Calculated values of maximum atomic spin moment and gap between filled and empty levels are given for 9 point defects in crystals that contain carbon. All calculations were carried out in VASP 6.6.1 at the r2SCAN level.

| crystal | crystal structure | defect | max. spin moment of an atom (μB) | gap between filled and empty levels (eV) |
|---|---|---|---|---|
| SiC | P6_3mc | C interstitial, cell of 73 atoms | 0.39 | 0.63 |
| CaCN2 | R-3m | Ga-doped, cell of 32 atoms | 0.21 | 0.00 |
| HfSiC2 | R3m | Nb-doped, +2.25% biaxial strain in the (0001) plane, cell of 28 atoms | 0.17 | 0.00 |
| CdCO3 | R-3c | 12.5% B | 0.22 | 0.11 |
| LiC | Immm | N-doped, cell of 32 atoms | 0.14 | 0.00 |
| NiCO3 | R-3c | C interstitial, cell of 41 atoms | 1.70 | 0.30 |
| MgCN2 | R-3m | In-doped, cell of 64 atoms | 0.36 | 0.40 |
| MnCN2 | R-3m | As-doped, cell of 32 atoms | 4.48 | 1.43 |
| Si6GeC5 | P31m | 5.56% Bi | 0.15 | 0.00 |

A tendency is seen for the maximum atomic spin moment to be larger where the gap between filled and empty levels is larger. Against this tendency, the maximum atomic spin moment of the C interstitial in SiC (0.39 μB) is smaller than that of the C interstitial in NiCO3 (1.70 μB), even though the gap between filled and empty levels of the C interstitial in SiC (0.63 eV) is larger than that of the C interstitial in NiCO3 (0.30 eV).